The table below gives the formation energy, volume per atom and maximum zone-centre phonon frequency without LO shift of 10 crystals that contain barium, as calculated with SevenNet-0 in SevenNet. The mean atomic mass is not a result of the calculations but follows directly from the formula.

| crystal | formation energy (eV/atom) | volume per atom (Å³) | mean atomic mass (u) | max. phonon at Γ, no LO shift (cm⁻¹) |
|---|---|---|---|---|
| BaAl2SnO6 (Imm2) | -2.3983 | 11.482 | 41 | 749 |
| BaSrHf2O6 (P4/mmm) | -3.4098 | 14.511 | 68 | 748 |
| BaZrO2F2 (R3m) | -3.3544 | 15.201 | 50 | 687 |
| Ba2TiPbO6 (P4mm) | -2.4299 | 15.084 | 63 | 664 |
| BaHfGa2O6 (I-42m) | -2.3548 | 11.952 | 55 | 654 |
| Ba3Zr2TaO9 (P4/mmm) | -3.1580 | 15.003 | 61 | 580 |
| Ba3HfF10 (Pmmm) | -3.7780 | 15.973 | 56 | 521 |
| Ba3SnO4 (Amm2) | -2.2814 | 21.103 | 74 | 433 |
| Ba3P (P6_3/mcm) | -0.6315 | 60.969 | 111 | 277 |
| Ba2TeO (R-3m) | -2.0300 | 31.615 | 105 | 203 |

A tendency can be seen for the volume per atom to be smaller where the maximum zone-centre phonon frequency without LO shift is higher. An exception is seen with BaZrO2F2 and BaHfGa2O6: BaZrO2F2 has the higher maximum zone-centre phonon frequency without LO shift (687 cm⁻¹ against 654 cm⁻¹), yet its volume per atom (15.201 Å³) is larger than that of BaHfGa2O6 (11.952 Å³).